Calculations with vdW-DF-cx in SIESTA give the density and lattice parameter a for the 6 crystals of space group I-4m2 that contain antimony in the table below. Note the difference in origin: the mean atomic mass follows from the formula, while the other values were calculated. Calculations of this kind do not tell us whether all of these crystals can actually be made. Some of them exist only on paper.

\begin{tabular}{lrrr}
\hline
crystal & density (g/cm³) & mean atomic mass (u) & a (Å) \\
\hline
GeBiSbTe4 & 6.6 & 130.54 & 6.159 \\
GeBiSbSe4 & 6.3 & 102.75 & 5.805 \\
GeBiSbS4 & 5.2 & 75.94 & 5.566 \\
Ga3In2Sb5 & 5.4 & 104.76 & 4.488 \\
AlGa2Sb3 & 5.0 & 88.62 & 4.387 \\
Al3SbAs2 & 3.8 & 58.76 & 4.169 \\
\hline
\end{tabular}

Of all the crystals in the table, GeBiSbTe4 has the largest lattice parameter a, 6.159 Å, and Al3SbAs2 the smallest, 4.169 Å. There is a tendency for the density and the lattice parameter a to rise together: crystals with a higher density usually have a larger lattice parameter a. Ga3In2Sb5 and GeBiSbS4 go against the tendency. Although the density of Ga3In2Sb5 is higher (5.4 g/cm³ versus 5.2 g/cm³), its lattice parameter a is smaller than that of GeBiSbS4 (4.488 Å versus 5.566 Å). Consider the series GeBiSbS4 5.566 Å, GeBiSbSe4 5.805 Å, GeBiSbTe4 6.159 Å. Here one element is replaced by the next one down its group, and each time the lattice parameter a increases. Of the crystals in the table, 3 contain germanium. Their mean lattice parameter a is 5.843 Å, while that of the others is 4.348 Å.